Calculated density and mean nearest-neighbour distance of crystals of space group P6_3/mmc

For 13 crystals of space group P6_3/mmc, UPET calculations at the PET-OMat-S level give the density and mean nearest-neighbour distance shown below. The mean atomic mass is not a calculated result. It follows from the formula.

| crystal | density (g/cm³) | mean nearest-neighbour distance (Å) | mean atomic mass (u) |
|---|---|---|---|
| Zn4GaInO7 | 5.784 | 2.00 | 43 |
| Nb4SiC3 | 7.082 | 2.28 | 54 |
| BaPbO3 | 7.095 | 2.39 | 79 |
| Ni3Si | 7.905 | 2.46 | 51 |
| TiGe | 4.586 | 2.53 | 60 |
| HfFe2 | 11.525 | 2.59 | 97 |
| LiSe | 3.661 | 2.61 | 43 |
| Mo3Sn | 9.794 | 2.73 | 102 |
| Li3Bi | 4.493 | 2.77 | 57 |
| CeNiSn | 7.964 | 2.80 | 106 |
| PbS | 6.020 | 2.90 | 120 |
| GeTe | 4.899 | 2.92 | 100 |
| Rb3Sb | 3.075 | 3.74 | 95 |

The mean nearest-neighbour distance is largest for Rb3Sb, at 3.74 Å, and smallest for Zn4GaInO7, at 2.00 Å. A higher mean atomic mass tends to go with a larger mean nearest-neighbour distance. BaPbO3 and LiSe break the pattern. The mean atomic mass of BaPbO3 is higher (79 u against 43 u), but its mean nearest-neighbour distance is smaller (2.39 Å against 2.61 Å).